## Computed mean nearest-neighbour distance, band gap and density for crystals that contain caesium

Listed below are 9 crystals that contain caesium together with their mean nearest-neighbour distance, band gap and density, as calculated with r2SCAN+SOC using the unnamed plane-wave code.

| crystal | structure | mean nearest-neighbour distance (Å) | band gap (eV) | density (g/cm³) |
|---|---|---|---|---|
| Cs2YInBr6 | Fm-3m | 3.100 | 3.130 | 3.80 |
| CsRbBr2 | P4/mmm | 3.636 | 4.905 | 4.16 |
| Cs2YCuBr6 | Fm-3m | 2.940 | 2.586 | 4.51 |
| CsKPdBr4 | Pmmm | 2.776 | 1.456 | 3.68 |
| Cs2NaYBr6 | Fm-3m | 3.037 | 4.614 | 3.91 |
| CsN3 | I4/mcm | 1.702 | 0.000 | 2.00 |
| CsCu2I3 | Cmcm | 2.848 | 2.293 | 4.95 |
| Cs2PtCl5F | I4mm | 2.532 | 2.140 | 4.09 |
| Cs2YAgBr6 | Fm-3m | 3.030 | 3.828 | 4.38 |

For most pairs of crystals, the one with the larger mean nearest-neighbour distance also has the larger band gap. The trend does not hold for Cs2YInBr6 and Cs2NaYBr6. Although the mean nearest-neighbour distance of Cs2YInBr6 is larger, at 3.100 Å compared with 3.037 Å, its band gap is smaller: 3.130 eV against 4.614 eV.